We calculated the maximum shift of a host atom and maximum gap near the Fermi level of 12 zinc vacancies in crystals that contain sulfur with PBEsol, using GPAW 26.7.0, and the results are given below.

```
crystal      crystal structure                                      defect  max. shift of a host atom (Å)  max. gap near the Fermi level (eV)
Zn2HgSeS2                 P3m1  Zn vacancy (site 1 of 4), cell of 35 atoms                          0.626                                0.30
Zn2Hg2SeS3                P3m1  Zn vacancy (site 2 of 2), cell of 31 atoms                          0.288                                0.34
Zn7Te3Se2S2                 Cm  Zn vacancy (site 7 of 7), cell of 27 atoms                          0.351                                0.85
Zn6TeSeS4                 P3m1  Zn vacancy (site 3 of 6), cell of 35 atoms                          0.191                                0.92
Zn2SeS                      Cm  Zn vacancy (site 2 of 6), cell of 23 atoms                          0.211                                1.46
Zn5CdS6                   P3m1  Zn vacancy (site 1 of 5), cell of 35 atoms                          0.095                                1.50
Zn3SeS2                   P3m1  Zn vacancy (site 2 of 6), cell of 35 atoms                          0.119                                1.59
Zn6SeS5                   P3m1  Zn vacancy (site 1 of 6), cell of 35 atoms                          0.105                                1.71
MgZn3SeS3                  R3m  Zn vacancy (next to 4 S), cell of 31 atoms                          0.134                                1.83
ZnS                   wurtzite                Zn vacancy, cell of 35 atoms                          0.103                                2.19
Zn3BeSeS3                 P3m1  Zn vacancy (site 2 of 3), cell of 31 atoms                          0.127                                2.32
MgZn2BeS4                  R3m  Zn vacancy (site 1 of 2), cell of 31 atoms                          0.176                                2.66
```

Of all entries, the maximum shift of a host atom was largest for the Zn vacancy in Zn2HgSeS2 (0.626 Å) and smallest for the Zn vacancy in Zn5CdS6 (0.095 Å). Crystals with a larger maximum shift of a host atom mostly had a smaller maximum gap near the Fermi level. The Zn vacancy in MgZn2BeS4 and the Zn vacancy in Zn5CdS6 went against this. The Zn vacancy in MgZn2BeS4 had the larger maximum shift of a host atom, 0.176 Å against 0.095 Å, but its maximum gap near the Fermi level, 2.66 eV, was larger than the 1.50 eV of the Zn vacancy in Zn5CdS6.